The table lists band gaps for 6 crystals that contain caesium, calculated with PBE+D3 in VASP. All crystal structures had been relaxed with PBEsol before these calculations. Mean atomic masses come from the chemical formulas, not from the calculations.

```
crystal               band gap (eV)  mean atomic mass (u)
CsRbBi2F8 (P2/m)              4.666                    66
Cs2SnCl6 (Fm-3m)              2.684                    66
Cs4SnPbCl12 (P4/mmm)          1.658                    71
CsPbI3 (I4/mcm)               1.405                   144
Cs2PbCl6 (Fm-3m)              1.386                    76
Cs2LiInI6 (P4/mmm)            0.000                   115
```

Sorting by mean atomic mass roughly reverses the order by band gap, with smaller band gaps mostly among crystals of higher mean atomic mass. Not every pair fits. Although the mean atomic mass of CsPbI3 is higher than that of Cs2PbCl6 (144 u, 76 u), its band gap, 1.405 eV, is larger than the 1.386 eV of Cs2PbCl6. The band gap is largest for CsRbBi2F8 (4.666 eV) and smallest for Cs2LiInI6 (0.000 eV).